## Crystals of space group P-42m compared by band gaps

Listed are 12 crystals of space group P-42m together with their band gaps. The values were calculated in CP2K with PBEsol. The column giving the mean atomic mass follows from the formula and therefore carries no computational uncertainty.

```
crystal     mean atomic mass (u)  band gap (eV)
ZrHf2TiO8                     52          3.423
GeSnPb6                      179          0.000
Al2GaInSb4                    91          0.204
YAlGa2N4                      39          1.367
GeSnC6                        33          0.734
Al2GaInN4                     37          1.808
Zr2HfTiO8                     45          3.419
LiCuS                         34          0.562
Si6GeSn                       45          0.000
BaLi2I4                       94          3.346
Al2GaInP4                     45          1.392
B4Sb2AsP                      49          0.695
```

Comparing the mean atomic mass with the band gap across the table reveals no evident trend. For the subset of 3 crystals that contain germanium, the average band gap amounts to 0.245 eV, whereas the other crystals give an average of 1.802 eV.

It is generally the case that PBEsol gives band gaps smaller than those measured.